Shear modulus and elastic constant C13 for a set of crystals of space group P-3m1

This table contains 12 crystals of space group P-3m1 together with their shear modulus and elastic constant C13, each calculated with rigid-ion Morse as implemented in LAMMPS.

| crystal | shear modulus (GPa) | C13 (GPa) |
|---|---|---|
| Zr2GeO6 | 116 | 239 |
| MgNi2O3 | 111 | 109 |
| Ba2SrZr3O9 | 103 | 128 |
| Ba2SrSn3O9 | 92 | 91 |
| Ba2CaTi3O9 | 90 | 82 |
| Ba3ZrTi2O9 | 89 | 92 |
| Sr2CaO3 | 48 | 66 |
| Mg2GeO4 | 48 | 62 |
| Mg3ZnSi2O8 | 47 | 67 |
| Sr2Li2Mg2O5 | 47 | 76 |
| Mg3ZnGe2O8 | 36 | 61 |
| SnSiO4 | 27 | 70 |

The highest elastic constant C13 in the table is found for Zr2GeO6, with 239 GPa. The lowest elastic constant C13 is that of Mg3ZnGe2O8, with 61 GPa. In general, the shear modulus is higher where the elastic constant C13 is higher. An exception is SnSiO4: its elastic constant C13 is higher than that of Mg2GeO4 (70 GPa against 62 GPa), yet its shear modulus is lower (27 GPa against 48 GPa). The same deviation occurs for Sr2Li2Mg2O5 relative to Sr2CaO3. The higher elastic constant C13 belongs to Sr2Li2Mg2O5 (76 GPa vs. 66 GPa), but its shear modulus is lower (47 GPa vs. 48 GPa). Grouping the table by whether the crystals contain zirconium gives a mean elastic constant C13 of 153 GPa for those 3 crystals and 76 GPa for the others.